Scope: 7 crystals of space group Pnma. Quantities: density, volume per atom and band gap. Method: PBEsol, run in VASP. The mean atomic mass is not a calculated result. It follows from the chemical formula.

```json
[
  {"crystal": "Al2SiO5", "density (g/cm³)": 3.21, "mean atomic mass (u)": 20, "volume per atom (Å³)": 10.5, "band gap (eV)": 4.989},
  {"crystal": "CaTiO3", "density (g/cm³)": 4.08, "mean atomic mass (u)": 27, "volume per atom (Å³)": 11.1, "band gap (eV)": 2.401},
  {"crystal": "SrGaBO4", "density (g/cm³)": 4.76, "mean atomic mass (u)": 33, "volume per atom (Å³)": 11.6, "band gap (eV)": 3.674},
  {"crystal": "VSi", "density (g/cm³)": 5.11, "mean atomic mass (u)": 40, "volume per atom (Å³)": 12.9, "band gap (eV)": 0.000},
  {"crystal": "Zr2CN", "density (g/cm³)": 7.04, "mean atomic mass (u)": 52, "volume per atom (Å³)": 12.3, "band gap (eV)": 0.000},
  {"crystal": "TaCuS3", "density (g/cm³)": 5.95, "mean atomic mass (u)": 68, "volume per atom (Å³)": 19.0, "band gap (eV)": 0.330},
  {"crystal": "HfCoP", "density (g/cm³)": 11.27, "mean atomic mass (u)": 89, "volume per atom (Å³)": 13.2, "band gap (eV)": 0.000}
]
```

Sorting by mean atomic mass shows a tendency: a higher mean atomic mass is usually paired with a larger volume per atom. Compare Zr2CN and VSi. The mean atomic mass is 52 u for Zr2CN and 40 u for VSi, and the volume per atom is 12.3 Å³ for Zr2CN and 12.9 Å³ for VSi. The crystal with the higher mean atomic mass thus has the smaller volume per atom, against the tendency. The volume per atom is largest for TaCuS3, at 19.0 Å³, and smallest for Al2SiO5, at 10.5 Å³.